### Lattice parameter a and band gap on the k-point mesh of crystals of space group P-42_1m

Using PBE+U in VASP 6.6.1, we calculated the lattice parameter a and band gap on the k-point mesh of 13 crystals of space group P-42_1m, and the results are listed below. A gap below 0.1 eV counts as zero. Calculations of this kind say nothing about whether all these crystals can be made. Some of them exist only as predictions.

```
crystal     a (Å)  gap on the k-point mesh (eV)
Na2FeP2O7   8.016                           3.6
Sr2CrB2O7   7.528                           1.6
Ca2Cr2GeO7  7.828                           1.2
Ca2MnSi2O7  8.016                           3.5
Ba2CoGe2O7  8.462                           2.5
K2MnSe2O7   8.979                           1.9
Ca2MnSn2O7  8.691                           0.9
Tb2MnZn2O7  7.635                           1.3
Ca2FeSi2O7  7.997                           2.8
Mg2Fe2SiO7  7.823                           3.0
MnCr2Ag2O7  8.468                           0.3
Ca2MnGe2O7  8.180                           2.3
Cs2CoP2O7   8.154                           3.2
```

In this table, lattice parameter a and band gap on the k-point mesh show no clear relation to each other. At the top end of the lattice parameter a range sits K2MnSe2O7 with 8.979 Å, and at the bottom end sits Sr2CrB2O7 with 7.528 Å. The series Ca2MnSi2O7 8.016 Å, Ca2MnGe2O7 8.180 Å, Ca2MnSn2O7 8.691 Å swaps a single element for the next one down the same group, and the lattice parameter a goes up each time. Ba2CoGe2O7 and MnCr2Ag2O7 have nearly the same lattice parameter a (8.462 Å and 8.468 Å), but their band gap on the k-point mesh differs clearly: 2.5 eV against 0.3 eV.